Computed formation energy and maximum zone-centre phonon frequency without LO shift of selected crystals that contain tin

This entry collects calculated values of the formation energy and maximum zone-centre phonon frequency without LO shift for 7 crystals that contain tin. All calculations were carried out in VASP at the PBEsol level.

| crystal | structure | formation energy (eV/atom) | max. phonon at Γ, no LO shift (cm⁻¹) |
|---|---|---|---|
| NaCuSnN2 | P-4m2 | 0.3424 | 422 |
| ThPdSn | half-Heusler | −0.8953 | 140 |
| Zn2SiSnO6 | R3 | −1.8950 | 683 |
| SiSn | Imm2 | 0.1468 | 427 |
| HfSn3O8 | C222 | −2.1767 | 762 |
| GeSnSe2 | R-3m | −0.3349 | 157 |
| Si2SnO6 | C222 | −2.3458 | 1165 |

The maximum zone-centre phonon frequency without LO shift ranges from 140 cm⁻¹ for ThPdSn to 1165 cm⁻¹ for Si2SnO6. Crystals with a higher maximum zone-centre phonon frequency without LO shift tend, on the whole, to have a lower formation energy. The tendency does not hold for NaCuSnN2 and ThPdSn. With a maximum zone-centre phonon frequency without LO shift of 422 cm⁻¹, NaCuSnN2 exceeds ThPdSn (140 cm⁻¹) in this respect, but its formation energy of 0.3424 eV/atom is higher than that of ThPdSn, which is −0.8953 eV/atom. A mean maximum zone-centre phonon frequency without LO shift of 870 cm⁻¹ is found for the 3 entries that contain oxygen, compared with 286 cm⁻¹ for the rest of the table.